The table that follows reports the electron affinity and minimum direct gap of 15 films that contain phosphorus, each calculated with HSEsol in VASP. The crystal structures used here had been relaxed beforehand with a different method, PBEsol.

| crystal | crystal structure | film | electron affinity (eV) | minimum direct gap (eV) |
|---|---|---|---|---|
| GaInBP3(11-20) | P3m1 | 7.5 Å | 4.0 | 1.69 |
| Sc5Al5In10P4N16(010) | – | 8 Å, P at the surface | 4.1 | 2.12 |
| In3As2P(110) | C222_1 | 17.1 Å | 3.9 | 1.40 |
| SrInP(001) | – | 9 Å, In at the surface | 4.5 | 1.14 |
| Al2PN(11-20) | P3m1 | 5.2 Å | 3.7 | 2.44 |
| Ga2AsP(11-20) | R3m | 5.9 Å | 4.8 | 1.10 |
| In20As3P15N2(11-20) | – | 10 Å, N at the surface | 4.1 | 1.39 |
| In3Sb2P(010) | Imm2 | 13.4 Å | 4.0 | 0.97 |
| Sr2Zn2AsPF2(100) | – | 8 Å, P at the surface | 2.2 | 1.81 |
| Al2AsP(11-20) | R3m | 15.8 Å | 4.3 | 2.16 |
| Al4SbAs2P(11-20) | R3m | 4.1 Å | 3.6 | 2.60 |
| AlPS4(100) | I-4 | 11.1 Å | 4.2 | 3.12 |
| NaZnP(100) | P4/nmm | 6.0 Å | 3.2 | 1.10 |
| AlInP2(11-20) | R3m | 8.0 Å | 3.9 | 2.41 |
| Al5As2P3(100) | Imm2 | 7.9 Å | 4.2 | 1.99 |

Of all the entries, Ga2AsP(11-20) reaches the largest electron affinity, 4.8 eV, whereas Sr2Zn2AsPF2(100) shows the smallest, 2.2 eV. No clear connection between the electron affinity and the minimum direct gap emerges from these values.